# Table of formation energy and elastic constant C12 for crystals of space group R-3m

Below are 16 crystals of space group R-3m with their formation energy and elastic constant C12, all computed with PET-MAD-S 1.6 using UPET 0.3.1.

| crystal | formation energy (eV/atom) | C12 (GPa) |
|---|---|---|
| YSc4N5 | -2.1458 | 82 |
| Cs3RbI2Br2 | -2.0002 | 5 |
| LaYCF | -1.7534 | 38 |
| Zr2HfTa2N5 | -1.5793 | 152 |
| YAl4N5 | -1.4001 | 139 |
| Hf2Nb2CN3 | -1.3908 | 140 |
| MgCdSe2 | -1.0465 | 38 |
| SrZrSb2 | -1.0031 | 23 |
| ZrCdN2 | -0.9661 | 115 |
| Ta3NbC4 | -0.7253 | 130 |
| TaNb6C7 | -0.6954 | 124 |
| ScGaAs2 | -0.6580 | 67 |
| HfZn2AuPd4 | -0.5392 | 133 |
| Hg2AsI | -0.0177 | 40 |
| ZrCuH6 | 0.0566 | 83 |
| Tl4C3 | 1.4903 | 63 |

The formation energy ranges from -2.1458 eV/atom for YSc4N5 to 1.4903 eV/atom for Tl4C3. No consistent trend links elastic constant C12 and formation energy in these data. Although YSc4N5 and ZrCuH6 almost match in elastic constant C12, at 82 GPa and 83 GPa, their formation energies differ clearly, at -2.1458 eV/atom and 0.0566 eV/atom. If the table is split, the 3 crystals that contain yttrium come to a mean formation energy of -1.7664 eV/atom, the rest to -0.6981 eV/atom. Some of these crystals exist only on paper, and calculations of this kind do not show which of them can be made.